For this report, 15 crystals that contain sulfur were studied. Their formation energies, as calculated with rVV10 in VASP, are shown in the table. The mean atomic mass does not come from the calculations, since it is fixed by the chemical formula.

| crystal | mean atomic mass (u) | formation energy (eV/atom) |
|---|---|---|
| ReWTe2S2 (P3m1) | 114.89 | −0.175 |
| GeSn2Sb6Te9S3 (Cm) | 108.82 | −0.213 |
| ReMoTe2S2 (P3m1) | 100.25 | −0.267 |
| PdSeS (Pca2_1) | 72.48 | −0.298 |
| Pt3Se2S4 (P-3m1) | 96.82 | −0.418 |
| WSn2S6 (P-3m1) | 68.18 | −0.453 |
| MnPS3 (C2/m) | 36.42 | −0.471 |
| CdSnSeS (P4/mmm) | 85.54 | −0.500 |
| NbPtSe2S2 (C2/m) | 85.01 | −0.542 |
| NbPt2S6 (C2/m) | 75.05 | −0.596 |
| TiPtSe2S2 (C2/m) | 77.50 | −0.735 |
| TiMo3Se3S5 (P3m1) | 61.08 | −0.746 |
| CrWS4 (P-6m2) | 60.68 | −0.807 |
| Ti2TeSe2S (P3m1) | 68.89 | −0.940 |
| Ti3Se2S4 (P-3m1) | 47.75 | −1.315 |

ReWTe2S2 has the highest formation energy in the table (−0.175 eV/atom), while the lowest formation energy belongs to Ti3Se2S4 (−1.315 eV/atom). The mean atomic mass and the formation energy seem to follow each other: in most cases, a crystal with a higher mean atomic mass also has a higher formation energy. Ti2TeSe2S and MnPS3 go against this tendency. Ti2TeSe2S has the higher mean atomic mass of the two (68.89 u against 36.42 u), but its formation energy (−0.940 eV/atom) is lower than that of MnPS3 (−0.471 eV/atom). The formation energy of WSn2S6 is −0.453 eV/atom and that of Ti2TeSe2S is −0.940 eV/atom, a clear difference, even though their mean atomic mass is nearly the same (68.18 u and 68.89 u).